The table below lists the band gap and electron affinity of 12 films with (110) faces, all calculated with PBE+D3(BJ) in VASP. Before these calculations, all structures had been relaxed with PBEsol.

| crystal | crystal structure | film | band gap (eV) | electron affinity (eV) |
|---|---|---|---|---|
| SiO2(110) | I-42d | 7.1 Å | 3.643 | 4.5 |
| InAs(110) | – | 11 Å, As at the surface | 0.679 | 4.1 |
| Cu5Br2Cl3(110) | – | 9 Å, Br at the surface | 1.125 | 4.0 |
| KNaLi2Te2(110) | Pmma | 9.3 Å | 2.059 | 2.2 |
| C(110) | diamond | 3.8 Å, H-capped | 2.732 | 1.1 |
| SiC(110) | zinc blende | 4.6 Å, H-capped | 2.695 | 2.6 |
| Na2BrCl(110) | P4/mmm | 14.4 Å | 4.654 | 1.9 |
| BP(110) | zinc blende | 19.2 Å | 0.355 | 5.1 |
| CuCl(110) | – | 9 Å, Cl at the surface | 1.187 | 4.0 |
| Sn2SeS3(110) | Imm2 | 15.7 Å | 0.574 | 5.3 |
| CdSe(110) | zinc blende | 6.5 Å | 1.516 | 4.1 |
| KF(110) | rock salt | 5.6 Å | 4.370 | 1.1 |

As a rough rule in this table, the electron affinity is smaller for crystals whose band gap is larger, although not every pair follows it. This does not hold for SiO2(110) and Cu5Br2Cl3(110): the band gap of SiO2(110) is larger (3.643 eV compared with 1.125 eV), but its electron affinity is larger, 4.5 eV against 4.0 eV.